## Calculated volume per atom and density of elemental crystals

The table below lists the volume per atom and density of 8 elemental crystals, calculated with vdW-DF in VASP 6.6.1.

```
crystal  structure  volume per atom (Å³)  density (g/cm³)
Te            R-3m                 35.07              6.0
Pb             fcc                 33.75             10.2
Si         diamond                 20.94              2.2
Ag             fcc                 19.06              9.4
W              bcc                 16.58             18.4
Ru             hcp                 14.24             11.8
Ni             fcc                 11.38              8.6
C          diamond                  5.82              3.4
```

Of all entries, W has the highest density at 18.4 g/cm³, while Si has the lowest at 2.2 g/cm³. Density and volume per atom do not appear to be related in any clear way here. Density is the mean atomic mass divided by the volume per atom. With mass in u and volume in Å³, multiplying by 1.6605 gives g/cm³.